**Results for crystals of the CsCl type, Debye temperature and elastic constant C12**

This table covers 9 crystals of the CsCl type. For each, the Debye temperature and elastic constant C12 were computed with PBE. GPAW was used.

```
crystal  elastic Debye temperature (K)  C12 (GPa)
TiRu                               486      115.2
HfRu                               346      109.2
ZrRu                               379      108.2
LuAu                               198       73.0
LuHg                               172       59.3
ScCd                               281       58.8
CaHg                               182       27.3
CaCd                               221       25.4
CsI                                102        4.2
```

Of all entries, the elastic constant C12 of TiRu is highest (115.2 GPa). That of CsI is lowest (4.2 GPa). When the crystals are compared, a higher elastic constant C12 is usually matched by a higher Debye temperature.

Against this tendency, the Debye temperature of LuHg (172 K) is lower than that of CaCd (221 K), although LuHg has a higher elastic constant C12 (59.3 GPa against 25.4 GPa). The tendency is likewise broken by LuAu and ScCd. For LuAu, an elastic constant C12 of 73.0 GPa is obtained. For ScCd, 58.8 GPa is obtained. So LuAu has the higher elastic constant C12. Its Debye temperature of 198 K is still lower than that of ScCd (281 K). If only the 3 crystals that contain ruthenium are taken, the mean elastic constant C12 is 110.9 GPa. For the others, the mean is 41.3 GPa.